### Computed values for crystals with the rock-salt structure: density of states near the Fermi level, maximum zone-centre phonon frequency without LO shift, Fermi velocity and volume per atom

The table below covers 9 crystals with the rock-salt structure. For each one it gives the density of states near the Fermi level, maximum zone-centre phonon frequency without LO shift, Fermi velocity and volume per atom as I computed them with PW91 in GPAW 26.7.0.

```
crystal	DOS within 0.2 eV of the Fermi level (states/eV per atom)	max. phonon at Γ, no LO shift (cm⁻¹)	mean Fermi velocity (×10⁵ m/s)	volume per atom (Å³)
BiTe	0.80	92.8	11.74	34.2
LaTe	0.73	146.3	6.16	34.0
CeTe	4.30	153.3	0.86	32.1
LaSe	0.64	176.5	6.50	28.4
LaS	0.58	252.7	6.85	25.4
ZrC	0.15	413.8	5.60	13.0
NbC	0.37	515.5	7.98	11.2
TaC	0.32	537.7	9.39	11.2
MoC	0.65	368.8	5.67	10.4
```

- Crystals with a higher maximum zone-centre phonon frequency without LO shift mostly have a smaller volume per atom, though not in every case.
- One case that doesn't fit is NbC compared with MoC. The maximum zone-centre phonon frequency without LO shift of NbC is 515.5 cm⁻¹ and that of MoC is 368.8 cm⁻¹, but the volume per atom of NbC (11.2 Å³) is larger than the 10.4 Å³ of MoC.
- Replacing one element by the next one down its group (LaS 25.4 Å³, LaSe 28.4 Å³, LaTe 34.0 Å³) raises the volume per atom every time.